Computed values for crystals of three elements: Debye temperature and Young's modulus

Here we have 9 crystals of three elements. For each one the table gives the Debye temperature and Young's modulus. These are calculated values, from LDA runs in the unnamed code.

```
crystal,elastic Debye temperature (K),Young's modulus (GPa)
Ba4Se3S5 (P1),183.94,35.1
ZnCdTe2 (P-4m2),194.34,52.2
Si2Sn3C (I-4m2),332.84,107.0
Li8TiO6 (P6_3cm),741.83,133.1
CrAuO2 (C2/m),352.38,157.5
TiTaAl2 (C2/m),414.92,189.1
Mn2FeNi (P4/mmm),677.91,460.0
HfTiN2 (P4/mmm),652.83,471.7
HfTi3N4 (Pm-3m),770.21,494.9
```

There is a trend here. As the Young's modulus goes up, the Debye temperature tends to go up too. Expect some exceptions. Not every pair follows the trend. For TiTaAl2 the Young's modulus is 189.1 GPa and the Debye temperature is 414.92 K. For Li8TiO6 they are 133.1 GPa and 741.83 K. So TiTaAl2 has the higher Young's modulus, but its Debye temperature is lower.